Crystals that contain zirconium compared by volume per atom and minimum direct gap

Calculations with LAK in VASP 6.6.1 supplied the volume per atom and minimum direct gap for the 8 crystals that contain zirconium listed here. Mean atomic masses follow from the chemical formulas and are therefore not computed quantities.

```
crystal                    volume per atom (Å³)  mean atomic mass (u)  minimum direct gap (eV)
ZrO2 (Pca2_1)                              11.7                  41.1                      4.6
NaLaZr2O6 (I-42m)                          13.9                  44.0                      4.3
SrZrO3 (cubic perovskite)                  14.6                  45.4                      4.4
ZrHfO4 (I-4m2)                             14.3                  55.6                      4.9
BaZr2PbO6 (P4/mmm)                         15.0                  62.3                      3.9
ZrHfS4 (I-4m2)                             24.8                  66.3                      1.7
ZrHgN2 (R-3m)                              14.2                  80.0                      1.0
ZrHfSe4 (I-4m2)                            28.3                  97.6                      1.2
```

Among these crystals, ZrHfO4 has the largest minimum direct gap, at 4.9 eV, and ZrHgN2 the smallest, at 1.0 eV. As a rule, though not without exceptions, the mean atomic mass falls as the minimum direct gap rises. One departure from the rule concerns ZrHfO4 and NaLaZr2O6. Although ZrHfO4 has the larger minimum direct gap (4.9 eV, compared with 4.3 eV), its mean atomic mass of 55.6 u is higher than the 44.0 u of NaLaZr2O6. A mean minimum direct gap of 4.4 eV is found for the 5 entries that contain oxygen, compared with 1.3 eV for the rest.